For 10 selenium-doped crystals, we calculated the change in volume per atom and distance to the site's neighbours with GFN1-xTB, using tblite, and the results are collected in the table below.

| crystal | crystal structure | defect | change in volume (%) | mean distance to neighbours (Å) |
|---|---|---|---|---|
| GaAs | zinc blende | Se-doped, cell of 32 atoms | 2.2 | 2.5938 |
| Ga2AsP | C2 | Se-doped, cell of 36 atoms | 1.9 | 2.5879 |
| GaP | I-4m2 | Se-doped, +2.4% biaxial strain in the (001) plane, cell of 32 atoms | 1.6 | 2.5754 |
| GaAlAs2 | P-4m2 | Se-doped, cell of 32 atoms | 2.5 | 2.5330 |
| Al2Ga2SbAs3 | Pmm2 | Se-doped, cell of 32 atoms | 0.7 | 2.5276 |
| Al4AsP3 | Pm | Se-doped, cell of 32 atoms | 2.6 | 2.5178 |
| Al2GaAs2P | Cm | Se-doped, cell of 36 atoms | 1.8 | 2.5114 |
| AlP | Imm2 | Se-doped, −1% biaxial strain in the (110) plane, cell of 32 atoms | 1.8 | 2.5035 |
| BP | wurtzite | Se-doped, cell of 36 atoms | 1.9 | 2.1531 |
| C | R-3m | Se-doped, cell of 52 atoms | 11.4 | 1.8641 |

No clear connection between the change in volume per atom and the distance to the site's neighbours emerges from these values.